The table below lists the calculated volume per atom and density of states near the Fermi level of 19 crystals that contain titanium, obtained with PBE+D3(BJ) in VASP. Mean atomic masses need no calculation of this kind, since they follow from the formula.

```json
[
  {"crystal": "ZrTiTe2N", "structure": "R3m", "volume per atom (Å³)": 19.3, "DOS within 0.2 eV of the Fermi level (states/eV per atom)": 0.402, "mean atomic mass (u)": 82},
  {"crystal": "TiCuBi2O6", "structure": "P4mm", "volume per atom (Å³)": 13.3, "DOS within 0.2 eV of the Fermi level (states/eV per atom)": 0.280, "mean atomic mass (u)": 63},
  {"crystal": "TiVSe2S2", "structure": "P2/m", "volume per atom (Å³)": 18.2, "DOS within 0.2 eV of the Fermi level (states/eV per atom)": 0.567, "mean atomic mass (u)": 53},
  {"crystal": "Ti3Se5S", "structure": "P3m1", "volume per atom (Å³)": 20.1, "DOS within 0.2 eV of the Fermi level (states/eV per atom)": 0.305, "mean atomic mass (u)": 63},
  {"crystal": "TiSeS", "structure": "P6_3mc", "volume per atom (Å³)": 19.7, "DOS within 0.2 eV of the Fermi level (states/eV per atom)": 0.272, "mean atomic mass (u)": 53},
  {"crystal": "TiSeS", "structure": "R3m", "volume per atom (Å³)": 19.7, "DOS within 0.2 eV of the Fermi level (states/eV per atom)": 0.303, "mean atomic mass (u)": 53},
  {"crystal": "Ti3Se4S2", "structure": "P-3m1", "volume per atom (Å³)": 19.7, "DOS within 0.2 eV of the Fermi level (states/eV per atom)": 0.294, "mean atomic mass (u)": 58},
  {"crystal": "TiSn2Se2S4", "structure": "C2/m", "volume per atom (Å³)": 22.1, "DOS within 0.2 eV of the Fermi level (states/eV per atom)": 0.194, "mean atomic mass (u)": 63},
  {"crystal": "TiVI6", "structure": "P-31m", "volume per atom (Å³)": 34.0, "DOS within 0.2 eV of the Fermi level (states/eV per atom)": 0.550, "mean atomic mass (u)": 108},
  {"crystal": "TiSiN2F2", "structure": "Cmmm", "volume per atom (Å³)": 11.0, "DOS within 0.2 eV of the Fermi level (states/eV per atom)": 0.411, "mean atomic mass (u)": 24},
  {"crystal": "Ti3Se4S2", "structure": "P3m1", "volume per atom (Å³)": 19.7, "DOS within 0.2 eV of the Fermi level (states/eV per atom)": 0.291, "mean atomic mass (u)": 58},
  {"crystal": "TiTeSe", "structure": "P-6m2", "volume per atom (Å³)": 23.3, "DOS within 0.2 eV of the Fermi level (states/eV per atom)": 0.637, "mean atomic mass (u)": 85},
  {"crystal": "TiPtSe2S2", "structure": "P3m1", "volume per atom (Å³)": 20.0, "DOS within 0.2 eV of the Fermi level (states/eV per atom)": 0.350, "mean atomic mass (u)": 78},
  {"crystal": "Ti2PTe2", "structure": "R-3m", "volume per atom (Å³)": 20.7, "DOS within 0.2 eV of the Fermi level (states/eV per atom)": 0.456, "mean atomic mass (u)": 76},
  {"crystal": "TiPTe3", "structure": "R-3", "volume per atom (Å³)": 26.0, "DOS within 0.2 eV of the Fermi level (states/eV per atom)": 0.550, "mean atomic mass (u)": 92},
  {"crystal": "ZrTiSe4", "structure": "P2/m", "volume per atom (Å³)": 22.3, "DOS within 0.2 eV of the Fermi level (states/eV per atom)": 0.215, "mean atomic mass (u)": 76},
  {"crystal": "TiBrO", "structure": "Pmmn", "volume per atom (Å³)": 17.7, "DOS within 0.2 eV of the Fermi level (states/eV per atom)": 0.528, "mean atomic mass (u)": 48},
  {"crystal": "ZrTi2Se5S", "structure": "P3m1", "volume per atom (Å³)": 21.4, "DOS within 0.2 eV of the Fermi level (states/eV per atom)": 0.238, "mean atomic mass (u)": 68},
  {"crystal": "ZrTiAs2Br2", "structure": "P2/m", "volume per atom (Å³)": 22.8, "DOS within 0.2 eV of the Fermi level (states/eV per atom)": 0.416, "mean atomic mass (u)": 75}
]
```

Reading down the column, TiVI6 has the largest volume per atom, 34.0 Å³, and TiSiN2F2 the smallest, 11.0 Å³. If the rows are compared pairwise, the one with the higher mean atomic mass usually also has the larger volume per atom.

ZrTiTe2N runs against this trend. Its mean atomic mass is higher than that of TiSn2Se2S4 (82 u against 63 u), yet its volume per atom is smaller (19.3 Å³ against 22.1 Å³). Another exception appears with TiCuBi2O6 and TiSeS (P6_3mc): TiCuBi2O6 has the higher mean atomic mass (63 u against 53 u), yet its volume per atom is smaller than that of TiSeS (P6_3mc) (13.3 Å³ against 19.7 Å³).